Computed density and volume per atom for a set of crystals that contain cobalt

Values of density and volume per atom are given for 9 crystals that contain cobalt. They were obtained from vdW-DF-C09 calculations run in SIESTA 5.4.2.

```json
[
  {"crystal": "LaCoNiGe2", "structure": "P4/nmm", "density (g/cm³)": 7.87, "volume per atom (Å³)": 16.951},
  {"crystal": "LaCo2P2", "structure": "I4/mmm", "density (g/cm³)": 6.81, "volume per atom (Å³)": 15.550},
  {"crystal": "TiCo2Sn", "structure": "Heusler", "density (g/cm³)": 8.64, "volume per atom (Å³)": 13.671},
  {"crystal": "Al8CoRh2IrRu4", "structure": "Cmmm", "density (g/cm³)": 8.47, "volume per atom (Å³)": 13.198},
  {"crystal": "Ta3AlCo6Ir2", "structure": "Cm", "density (g/cm³)": 13.89, "volume per atom (Å³)": 13.034},
  {"crystal": "Al4CoNi2Ir", "structure": "Pmmm", "density (g/cm³)": 8.05, "volume per atom (Å³)": 12.280},
  {"crystal": "Al4CoNi2Rh", "structure": "Pmmm", "density (g/cm³)": 6.59, "volume per atom (Å³)": 12.203},
  {"crystal": "CoCu3", "structure": "P4/mmm", "density (g/cm³)": 9.23, "volume per atom (Å³)": 11.229},
  {"crystal": "LiCoO2", "structure": "R-3m", "density (g/cm³)": 5.09, "volume per atom (Å³)": 7.986}
]
```

No crystal in the table exceeds Ta3AlCo6Ir2 in density (13.89 g/cm³), and none falls below LiCoO2 (5.09 g/cm³). The data show no systematic dependence of volume per atom on density. In g/cm³, the density is 1.6605 times the ratio of the mean atomic mass (in u) to the volume per atom (in Å³). Crystals that contain iridium (3 in the table) average 10.14 g/cm³ in density, against 7.37 g/cm³ for the others.